Computed Young's modulus and longitudinal speed of sound of crystals that contain niobium

This table collects calculated Young's modulus and longitudinal speed of sound for 15 crystals that contain niobium. The method throughout is PBEsol, and the program is the unnamed code. The mean atomic mass is not a result of the calculations. It follows directly from the chemical formula.

```json
[
  {"crystal": "TaNb2N3", "structure": "R32", "mean atomic mass (u)": 68.1, "Young's modulus (GPa)": 580, "longitudinal speed of sound (km/s)": 7.896},
  {"crystal": "NbMoN2", "structure": "Imm2", "mean atomic mass (u)": 54.2, "Young's modulus (GPa)": 542, "longitudinal speed of sound (km/s)": 8.588},
  {"crystal": "TiTaNb2C4", "structure": "P2/m", "mean atomic mass (u)": 57.8, "Young's modulus (GPa)": 531, "longitudinal speed of sound (km/s)": 8.216},
  {"crystal": "Nb4CN3", "structure": "Fmm2", "mean atomic mass (u)": 53.2, "Young's modulus (GPa)": 503, "longitudinal speed of sound (km/s)": 8.517},
  {"crystal": "ZrNb2WN4", "structure": "P3m1", "mean atomic mass (u)": 64.6, "Young's modulus (GPa)": 441, "longitudinal speed of sound (km/s)": 7.428},
  {"crystal": "Nb2W2C3", "structure": "I4/mmm", "mean atomic mass (u)": 84.2, "Young's modulus (GPa)": 440, "longitudinal speed of sound (km/s)": 6.734},
  {"crystal": "Ta3NbSi2", "structure": "Fmm2", "mean atomic mass (u)": 115.3, "Young's modulus (GPa)": 293, "longitudinal speed of sound (km/s)": 5.571},
  {"crystal": "NbPt8", "structure": "I4/mmm", "mean atomic mass (u)": 183.7, "Young's modulus (GPa)": 267, "longitudinal speed of sound (km/s)": 4.550},
  {"crystal": "NbAl5Ir2", "structure": "I4/mmm", "mean atomic mass (u)": 76.5, "Young's modulus (GPa)": 258, "longitudinal speed of sound (km/s)": 5.957},
  {"crystal": "Nb5VNi2", "structure": "P-4m2", "mean atomic mass (u)": 79.1, "Young's modulus (GPa)": 223, "longitudinal speed of sound (km/s)": 6.034},
  {"crystal": "TaNbW2", "structure": "F-43m", "mean atomic mass (u)": 160.4, "Young's modulus (GPa)": 216, "longitudinal speed of sound (km/s)": 4.739},
  {"crystal": "LaNbO4", "structure": "P2/c", "mean atomic mass (u)": 49.3, "Young's modulus (GPa)": 154, "longitudinal speed of sound (km/s)": 6.069},
  {"crystal": "NbO2", "structure": "C2/m", "mean atomic mass (u)": 41.6, "Young's modulus (GPa)": 128, "longitudinal speed of sound (km/s)": 6.798},
  {"crystal": "ZrNbMo2", "structure": "Heusler", "mean atomic mass (u)": 94.0, "Young's modulus (GPa)": 127, "longitudinal speed of sound (km/s)": 5.291},
  {"crystal": "Nb2Se5", "structure": "Pmmn", "mean atomic mass (u)": 83.0, "Young's modulus (GPa)": 16, "longitudinal speed of sound (km/s)": 2.731}
]
```

The Young's modulus and the longitudinal speed of sound tend to go together here. Where the Young's modulus is higher, the longitudinal speed of sound is mostly higher as well. Compare Ta3NbSi2 with NbO2: the Young's modulus of Ta3NbSi2 is higher (293 GPa against 128 GPa), while its longitudinal speed of sound is lower (5.571 km/s against 6.798 km/s). This runs against the tendency.

The same departure from the tendency also appears for NbPt8 and LaNbO4: the Young's modulus of NbPt8 is higher (267 GPa versus 154 GPa), but its longitudinal speed of sound is lower, at 4.550 km/s compared with 6.069 km/s. The 4 crystals that contain nitrogen have a mean Young's modulus of 516 GPa. For the others the mean is 241 GPa. Among these crystals the Young's modulus is highest for TaNb2N3 and lowest for Nb2Se5, with values of 580 GPa and 16 GPa.